**Band gaps of crystals with the rock-salt structure**

Using GPAW with PW91, the band gaps were calculated for 13 crystals with the rock-salt structure. The table below shows what came out. The crystal structures used here were relaxed beforehand with a different method, PBEsol. The column with the mean atomic mass is different from the others, because it depends only on the formula and not on any calculation.

| crystal | band gap (eV) | mean atomic mass (u) |
|---|---|---|
| ZrC | 0.000 | 52 |
| MgS | 2.845 | 28 |
| BeO | 8.422 | 13 |
| TaC | 0.000 | 96 |
| LaTe | 0.000 | 133 |
| PbTe | 0.773 | 167 |
| BaTe | 1.492 | 132 |
| ScN | 0.000 | 29 |
| PbSe | 0.208 | 143 |
| YSb | 0.000 | 105 |
| YP | 0.000 | 60 |
| PbS | 0.358 | 120 |
| CaTe | 1.515 | 84 |

We might expect a steady trend when one element moves down its group. In PbS 0.358 eV, PbSe 0.208 eV, PbTe 0.773 eV, however, the band gap goes up at some steps and down at others. It is natural to ask whether the mean atomic mass and the band gap are linked. For the crystals in this table, there is no clear sign that they are. Keep in mind that PW91 usually gives band gaps that are smaller than measured band gaps.